This table holds c-axis lattice thermal conductivity at 300 K and minimum direct gap for 10 crystals that contain magnesium. The values come from PBEsol calculations run in VASP.

| crystal | structure | c-axis lattice thermal conductivity at 300 K (W/(m K)) | minimum direct gap (eV) |
|---|---|---|---|
| MgSiO3 | R-3 | 19 | 6.14 |
| Mg6ZnO7 | I4/mmm | 13 | 3.70 |
| Mg2SeS | R-3m | 6 | 2.65 |
| MgTe | R3m | 8 | 2.37 |
| Mg2Zn3SeS4 | I-4m2 | 7 | 2.30 |
| CaMg2N2 | P-3m1 | 12 | 2.13 |
| CaMg2AsP | P3m1 | 5 | 1.96 |
| MgZn2Te3 | I-4m2 | 8 | 1.45 |
| CsMg4P3 | P4/mmm | 1 | 1.32 |
| MgCdHgSe3 | P3m1 | 1 | 0.21 |

The minimum direct gap ranges from 0.21 eV for MgCdHgSe3 up to 6.14 eV for MgSiO3. The minimum direct gap and the c-axis lattice thermal conductivity at 300 K tend to rise together: a larger minimum direct gap usually comes with a higher c-axis lattice thermal conductivity at 300 K. Mg2SeS and CaMg2N2 go against this. The minimum direct gap is 2.65 eV for Mg2SeS and 2.13 eV for CaMg2N2, while the c-axis lattice thermal conductivity at 300 K is 6 W/(m K) for Mg2SeS and 12 W/(m K) for CaMg2N2, so Mg2SeS has the lower c-axis lattice thermal conductivity at 300 K despite its larger minimum direct gap.